## Table of Fermi velocity and lattice parameter c for crystals of the NiAs type

The table lists the Fermi velocity and lattice parameter c of 9 crystals of the NiAs type, calculated with PBE in GPAW.

```json
[
  {"crystal": "AlAg", "mean Fermi velocity (×10⁵ m/s)": 8.978, "c (Å)": 8.9202},
  {"crystal": "InSb", "mean Fermi velocity (×10⁵ m/s)": 8.562, "c (Å)": 7.3941},
  {"crystal": "InBi", "mean Fermi velocity (×10⁵ m/s)": 7.757, "c (Å)": 7.8068},
  {"crystal": "InAs", "mean Fermi velocity (×10⁵ m/s)": 7.452, "c (Å)": 6.8535},
  {"crystal": "CuSe", "mean Fermi velocity (×10⁵ m/s)": 5.367, "c (Å)": 5.3271},
  {"crystal": "HfSi", "mean Fermi velocity (×10⁵ m/s)": 4.734, "c (Å)": 6.6563},
  {"crystal": "CrSb", "mean Fermi velocity (×10⁵ m/s)": 4.661, "c (Å)": 5.8574},
  {"crystal": "ZrAs", "mean Fermi velocity (×10⁵ m/s)": 4.177, "c (Å)": 6.6535},
  {"crystal": "TaP", "mean Fermi velocity (×10⁵ m/s)": 3.714, "c (Å)": 6.7386}
]
```

Where the Fermi velocity is higher, the lattice parameter c is usually larger too. Compare CuSe and TaP: the Fermi velocity of CuSe is higher (5.367 ×10⁵ m/s against 3.714 ×10⁵ m/s), but its lattice parameter c is smaller (5.3271 Å against 6.7386 Å).

With one element replaced by the next in its group, the Fermi velocity follows no single direction: InAs 7.452 ×10⁵ m/s, InSb 8.562 ×10⁵ m/s, InBi 7.757 ×10⁵ m/s. Of the crystals, 3 contain indium. Their mean Fermi velocity is 7.924 ×10⁵ m/s, against 5.272 ×10⁵ m/s for the others.